### Crystals that contain oxygen compared by shear modulus and band gap

This entry collects the shear modulus and band gap of 7 crystals that contain oxygen. All values come from LDA calculations run in VASP.

```
crystal            structure  shear modulus (GPa)  band gap (eV)
GeSnO3      cubic perovskite                79.93          1.735
Ba2TaFeO6             P4/mmm                96.94          0.000
BaCaTiRuO6              Pmmm                95.05          0.000
YTaSi2O8               I-4m2               103.12          3.492
BaScO2F               P4/mmm                83.97          3.099
MgSiO3                  C2/m                91.78          4.678
BaZr2PbO6               Pmm2                76.37          3.330
```

No consistent pattern links the band gap to the shear modulus among these crystals. A mean band gap of 1.607 eV is found for the 4 crystals that contain barium, compared with 3.302 eV for all other entries.